Calculations with HSE06, run in VASP, gave the net spin moments per atom of 11 crystals that contain cobalt, which are listed in the table. Structural relaxation had been carried out earlier with PBEsol, and the relaxed structures were used as given. The column for mean atomic mass was filled in from the formulas, not from the calculations.

```
crystal	net moment per atom (μB)	mean atomic mass (u)
Cs2CoAgF6 (Fm-3m)	0.400	55
LiCoO2 (P4/mmm)	0.996	24
CoCu3Pd4O8 (R-3m)	0.389	50
CdCoO2 (P-4m2)	0.750	51
CoCu2SnS4 (Fmm2)	0.000	54
CoCu2PbSe4 (I-42m)	0.339	89
CoNi5O6 (P-3m1)	0.083	37
Mn2CdCo (F-43m)	2.568	70
CsCoCuS2 (I-4m2)	0.600	64
La2TiCoS6 (Fm-3m)	0.100	58
CoNiBi2O6 (P4mm)	0.130	63
```

The largest net spin moment per atom in the table was found for Mn2CdCo (2.568 μB), the smallest net spin moment per atom for CoCu2SnS4 (0.000 μB). No clear connection between the mean atomic mass and the net spin moment per atom was found in this set.